This update covers 11 crystals of two elements, with the longitudinal speed of sound, shear modulus and Debye temperature of each calculated with GFN1-xTB in tblite 0.8.0.

```json
[
  {"crystal": "SiC (I2_12_12_1)", "longitudinal speed of sound (km/s)": 10.4, "shear modulus (GPa)": 85.54, "elastic Debye temperature (K)": 802.7},
  {"crystal": "Si5Sn (Imm2)", "longitudinal speed of sound (km/s)": 6.7, "shear modulus (GPa)": 39.18, "elastic Debye temperature (K)": 417.8},
  {"crystal": "Si4Sn (C2/m)", "longitudinal speed of sound (km/s)": 6.3, "shear modulus (GPa)": 37.40, "elastic Debye temperature (K)": 393.3},
  {"crystal": "Rh7W (Fm-3m)", "longitudinal speed of sound (km/s)": 5.2, "shear modulus (GPa)": 102.15, "elastic Debye temperature (K)": 382.5},
  {"crystal": "SiGe (P-6m2)", "longitudinal speed of sound (km/s)": 5.9, "shear modulus (GPa)": 37.49, "elastic Debye temperature (K)": 374.6},
  {"crystal": "Si3Sn (R-3m)", "longitudinal speed of sound (km/s)": 6.0, "shear modulus (GPa)": 32.68, "elastic Debye temperature (K)": 352.9},
  {"crystal": "ZrS2 (fluorite)", "longitudinal speed of sound (km/s)": 5.3, "shear modulus (GPa)": 29.05, "elastic Debye temperature (K)": 321.2},
  {"crystal": "WSe2 (Pa-3)", "longitudinal speed of sound (km/s)": 6.2, "shear modulus (GPa)": 57.50, "elastic Debye temperature (K)": 304.6},
  {"crystal": "Ge7Sn (P-43m)", "longitudinal speed of sound (km/s)": 4.6, "shear modulus (GPa)": 30.04, "elastic Debye temperature (K)": 273.9},
  {"crystal": "SiSn (C2/m)", "longitudinal speed of sound (km/s)": 4.7, "shear modulus (GPa)": 24.81, "elastic Debye temperature (K)": 260.9},
  {"crystal": "SiSn4 (R-3m)", "longitudinal speed of sound (km/s)": 3.6, "shear modulus (GPa)": 7.00, "elastic Debye temperature (K)": 123.3}
]
```

On the whole, the Debye temperature follows the shear modulus upward, although some crystals may not fit the trend. WSe2 and Si4Sn go against this. The shear modulus of WSe2 is higher (57.50 GPa versus 37.40 GPa), but its Debye temperature, 304.6 K, is lower than the 393.3 K of Si4Sn.